For 10 crystals of space group I-4 we collect here the effective hole mass, density, lattice parameter c and formation energy, obtained from calculations with HSE06 in VASP.

```
crystal	hole mass (mₑ)	density (g/cm³)	c (Å)	formation energy (eV/atom)
ScInAg2S4	2.10	4.246	11.473	-0.9075
AlCd2CuSe4	0.37	5.195	11.643	-0.7818
AlCdCuHgSe4	0.32	5.916	11.661	-0.6709
AlCuHg2Se4	0.23	6.598	11.666	-0.5602
GeSnS4	0.70	3.280	9.375	-0.3693
InCdAgSiSe4	0.70	4.869	12.149	-0.3132
ZnBeGeSnP4	0.24	4.055	10.945	-0.2580
BeCdGe2As4	0.16	5.253	11.197	-0.1725
Zn2GePbP4	0.18	5.056	11.187	-0.1443
In4SeC2S	0.22	5.797	10.740	0.1053
```

The effective hole mass spans a range from 0.16 mₑ for BeCdGe2As4 to 2.10 mₑ for ScInAg2S4. The formation energy and the effective hole mass broadly run against each other: where the formation energy is higher, the effective hole mass is usually smaller. One exception is InCdAgSiSe4: its formation energy of -0.3132 eV/atom is higher than that of AlCdCuHgSe4 (-0.6709 eV/atom), but its effective hole mass, 0.70 mₑ, is larger than the 0.32 mₑ of AlCdCuHgSe4. A useful split is between the 3 crystals that contain indium and the others. The mean effective hole mass is 1.01 mₑ for the former and 0.31 mₑ for the latter.

Calculations of this kind do not tell us whether all of these crystals can be made, and some of them exist only on paper.